For 10 films with (001) faces that contain oxygen, the ionisation energy, minimum direct gap and electron affinity were calculated with WC using SIESTA. The values are given below. All structures were relaxed with PBEsol before these calculations were carried out.

| crystal | crystal structure | film | ionisation energy (eV) | minimum direct gap (eV) | electron affinity (eV) |
|---|---|---|---|---|---|
| BaLa2HfO6(001) | P2_1/c | 4.4 Å | 2.92 | 2.4 | 0.839 |
| Sr2TiO4(001) | I4/mmm | 6.3 Å | 3.50 | 2.0 | 1.647 |
| ZrHfO4(001) | P2_1 | 15.6 Å | 4.25 | 3.4 | 0.851 |
| LaScO3(001) | Pnma | 11.3 Å | 5.47 | 3.6 | 1.829 |
| ZrTiO4(001) | P2/c | 5.1 Å | 5.64 | 2.6 | 3.052 |
| TiO2(001) | Pnma | 13.5 Å | 6.43 | 2.7 | 3.798 |
| Na2SO4(001) | Fddd | 12.3 Å | 6.85 | 5.1 | 1.796 |
| SrWO4(001) | I4_1/a | 8.9 Å | 6.94 | 4.4 | 2.566 |
| MgTaNbO6(001) | P-42_1m | 9.2 Å | 7.46 | 1.8 | 5.672 |
| ZnSiO3(001) | C2/m | 11.0 Å | 7.69 | 3.0 | 4.654 |

Of all entries, Na2SO4(001) has the largest minimum direct gap, at 5.1 eV, while MgTaNbO6(001) has the smallest minimum direct gap, at 1.8 eV. When ionisation energy is compared with minimum direct gap, no clear pattern is found for these crystals. The mean minimum direct gap is 2.4 eV for the 3 crystals that contain titanium and 3.4 eV for all others in the table.